### Results for point defects in crystals that contain tantalum: density of states near the Fermi level, outward shift of the neighbours and maximum shift of a host atom

Below are the density of states near the Fermi level, outward shift of the neighbours and maximum shift of a host atom of 10 point defects in crystals that contain tantalum. They were calculated with VASP, using PBEsol.

```
crystal	crystal structure	defect	DOS within 0.4 eV of the Fermi level (states/eV per atom)	mean outward shift of neighbours (Å)	max. shift of a host atom (Å)
HfTa2NbC4	P2/m	C vacancy (next to 1 Hf, 2 Nb and 3 Ta), cell of 31 atoms	0.285	0.09	0.1
Ta2N	P-31m	N vacancy (site 1 of 2), cell of 26 atoms	0.466	0.00	0.0
Ta3Al5	Pmmm	Ta vacancy (next to 10 Al and 2 Ta), cell of 31 atoms	0.458	-0.04	0.1
TaVN	P4/nmm	Ta vacancy, cell of 23 atoms	0.555	0.05	0.2
TaWMo2N4	P3m1	Mo-on-Ta antisite, cell of 32 atoms	0.333	-0.01	0.0
TiTa3Al2C2	P3m1	Ti vacancy, cell of 31 atoms	0.338	0.06	0.1
Ta2AlCu	Pmmm	Ta-on-Cu antisite, cell of 32 atoms	0.572	0.03	0.0
HfTaC2	P4/mmm	Hf-on-Ta antisite, cell of 32 atoms	0.227	0.03	0.0
TiTaNbC3	Pm	C vacancy (site 3 of 6), cell of 23 atoms	0.335	0.07	0.1
Ta2Nb4C3	C2/m	Nb vacancy (site 2 of 2), cell of 26 atoms	0.525	0.06	0.1
```

At 0.572 states/eV per atom, the Ta-on-Cu antisite in Ta2AlCu showed the highest density of states near the Fermi level of the table. The Hf-on-Ta antisite in HfTaC2 showed the lowest density of states near the Fermi level, at 0.227 states/eV per atom. Comparing maximum shift of a host atom with density of states near the Fermi level for these crystals gave no clear tendency in either direction. Averaged over the 5 crystals that contain carbon, the density of states near the Fermi level was 0.342 states/eV per atom. For the remaining crystals the mean was 0.477 states/eV per atom.